Here we compare 12 crystals of four elements by their effective electron mass and volume per atom. All values come from calculations with BEEF-vdW in VASP 6.6.1.

| crystal | structure | electron mass (mₑ) | volume per atom (Å³) |
|---|---|---|---|
| TiZn2GeO6 | R3 | 1.52 | 10.4 |
| Sr2SiGeO6 | P4/mmm | 0.20 | 10.8 |
| Sr2SiGeO6 | Pmma | 0.21 | 10.8 |
| V2GaInO8 | P2 | 1.72 | 10.9 |
| Mg2NbAlO6 | Fm-3m | 0.32 | 11.1 |
| Ca2NbAlO6 | Fm-3m | 0.94 | 11.6 |
| ZnCdC2N4 | P-3m1 | 0.66 | 12.6 |
| Lu2TaN3O | Immm | 0.24 | 13.6 |
| Y2TaN3O | Immm | 0.24 | 13.8 |
| Sr2Sb2S3O2 | C2/m | 0.40 | 22.8 |
| AgHgSCl | Pmma | 0.37 | 28.0 |
| Cd2Pb2Te3Se | P3m1 | 0.24 | 41.2 |

Across the table, the effective electron mass and the volume per atom vary without any evident connection.